**Data set of films with (110) faces: ionisation energy, minimum direct gap and electron affinity**

The table below gives ionisation energy, minimum direct gap and electron affinity for 9 films with (110) faces, calculated with PBE+D3(BJ) using Quantum ESPRESSO. The structures used here are not relaxed with the same method. They were relaxed earlier with r2SCAN.

| crystal | crystal structure | film | ionisation energy (eV) | minimum direct gap (eV) | electron affinity (eV) |
|---|---|---|---|---|---|
| LiF(110) | rock salt | 12.9 Å | 7.2 | 6.1 | 1.092 |
| ZnF2(110) | rutile | 6.8 Å | 8.4 | 3.4 | 4.925 |
| Al7As5P2(110) | – | 14 Å, P at the surface | 5.3 | 1.4 | 4.498 |
| CdHgS2(110) | Pmn2_1 | 14.6 Å | 5.7 | 0.9 | 4.808 |
| GaAs(110) | zinc blende | 18.4 Å | 4.9 | 0.9 | 4.020 |
| NaNO2(110) | Imm2 | 14.8 Å | 5.7 | 2.4 | 3.313 |
| AlAs(110) | – | 14 Å, As at the surface | 5.3 | 1.4 | 4.412 |
| Al7Sb2As5(110) | – | 14 Å, Sb at the surface | 4.7 | 1.0 | 4.350 |
| AlN(110) | zinc blende | 6.2 Å | 5.7 | 2.7 | 3.154 |

If you separate the 4 crystals that contain arsenic from the others, their mean minimum direct gap is 1.2 eV, against 3.1 eV for the remainder. Across the table, a larger minimum direct gap tends to go with a higher ionisation energy. Al7As5P2(110) and CdHgS2(110) go against this tendency. Al7As5P2(110) has the larger minimum direct gap of the two (1.4 eV against 0.9 eV), yet its ionisation energy (5.3 eV) is lower than that of CdHgS2(110) (5.7 eV).